Minimum optical phonon frequency, density and maximum zone-centre phonon frequency without LO shift for crystals of three elements, as calculated

For 10 crystals of three elements, the table gives the minimum optical phonon frequency, density and maximum zone-centre phonon frequency without LO shift. These are calculated values, obtained with PET-OMat-S in UPET 0.3.1. Unlike the other columns, the mean atomic mass needs no calculation of this kind, since the formula alone fixes it.

| crystal | structure | min. optical phonon at Γ (cm⁻¹) | density (g/cm³) | mean atomic mass (u) | max. phonon at Γ, no LO shift (cm⁻¹) |
|---|---|---|---|---|---|
| Al6AsP5 | Pmm2 | 82 | 2.545 | 32.6 | 451.6 |
| SrTiO3 | P6_3/mmc | -100 | 4.809 | 36.7 | 829.1 |
| CaCdO2 | P-4m2 | 121 | 4.379 | 46.1 | 429.7 |
| LiSbS2 | Pmmm | -54 | 3.485 | 48.2 | 360.5 |
| GeSnN2 | R3m | 87 | 5.071 | 54.8 | 775.6 |
| GaIn3N4 | R3m | 63 | 6.500 | 58.8 | 620.3 |
| Ni2CuMo | P-6m2 | 97 | 9.232 | 69.2 | 274.0 |
| Co2Rh2Ru | I4/mmm | 121 | 10.989 | 85.0 | 247.7 |
| LaLuFe4 | F-43m | 116 | 9.051 | 89.5 | 210.8 |
| FePtGe2 | P2_1 | 75 | 11.114 | 99.0 | 276.0 |

The density is highest for FePtGe2, at 11.114 g/cm³, and lowest for Al6AsP5, at 2.545 g/cm³. There is a tendency for the mean atomic mass and the density to rise together: crystals with a higher mean atomic mass usually have a higher density. One exception: LiSbS2 has a higher mean atomic mass than SrTiO3 (48.2 u against 36.7 u), while its density is lower (3.485 g/cm³ against 4.809 g/cm³). Although the atoms of LiSbS2 are heavier, it is the less dense of the two. The reason is that they take up more room: 23.0 Å³ per atom against 12.7 Å³ for SrTiO3. The table lists the phonon frequencies of the structure. Any frequency shown with a minus sign is in fact imaginary, and its presence means that this form of the structure is not stable.